What follows is a table of maximum atomic spin moments for 6 crystals that contain tin, computed with FLEUR at the LDA (VWN) level. The geometries come from an earlier relaxation with PBE+D3(BJ) and were kept as they were for the present calculations. The mean atomic mass is included for reference and comes from the formula, not from the calculations.

```
crystal    structure  max. spin moment of an atom (μB)  mean atomic mass (u)
VSnTe4          P2/m                              0.00                   113
VSnS4           P3m1                              0.98                    50
Ti2VSnSe8      P-3m1                              1.05                    75
VSnS4           P2/m                              0.43                    50
VSnSe4         P-3m1                              1.17                    81
VSnSe2S2        P3m1                              1.07                    65
```

There is no evident connection between the maximum atomic spin moment and the mean atomic mass of the crystals listed here. Averaged over the 3 crystals that contain selenium, the maximum atomic spin moment is 1.10 μB. For the remaining crystals the mean is 0.47 μB.